For 13 point defects in crystals that contain nickel, the change in volume per atom, distance to the site's neighbours and density of states near the Fermi level were computed at the PBEsol level with VASP 6.6.1. The values are given in the table.

```
crystal      crystal structure                                             defect  change in volume (%)  mean distance to neighbours (Å)  DOS within 0.4 eV of the Fermi level (states/eV per atom)
NiSi                      Pnma  6.25% Ga, −0.5% biaxial strain in the (001) plane                 0.494                            2.463                                                       0.27
HfNi2              cubic Laves                         Ti-doped, cell of 24 atoms                -1.000                            2.825                                                       0.83
Al2CoNi4Si3               Amm2                                             25% Ag                13.298                            3.045                                                       0.46
Ni2CuAu3Sn2               Amm2                         Ag-doped, cell of 32 atoms                -0.724                            2.801                                                       0.52
CoNiSi4                 P4/mmm      25% As, −1% biaxial strain in the (001) plane                 4.791                            2.373                                                       0.31
NiAuO2                   P-4m2                                           12.5% Cl                 8.303                            2.107                                                       0.64
Fe2Ni                   I4/mmm                                           5.56% Co                 0.121                            2.488                                                       0.90
NiS                  NiAs type                                           16.7% Au                 7.685                            2.567                                                       0.69
HfCoNiSi2                 C2/m                         Ge-doped, cell of 30 atoms                 0.638                            2.298                                                       0.63
NiRu2                    P-3m1                                           11.1% Ag                 1.593                            2.680                                                       1.28
Ti5NiPd2Si8                 Pm                                             20% Ta                 0.673                            2.619                                                       0.49
Ni3Cu3Sn2                 Pmm2                         Pt-doped, cell of 32 atoms                 0.958                            2.696                                                       0.53
Fe3Co4Ni5                 Pmm2                                           12.5% Au                 2.951                            2.545                                                       0.86
```

The values gave no indication of a clear link between the density of states near the Fermi level and the change in volume per atom. The change in volume per atom of NiAuO2 with 12.5% Cl (8.303 %) and that of Ge-doped HfCoNiSi2 (0.638 %) differed clearly, although their density of states near the Fermi level was nearly the same, at 0.64 states/eV per atom and 0.63 states/eV per atom.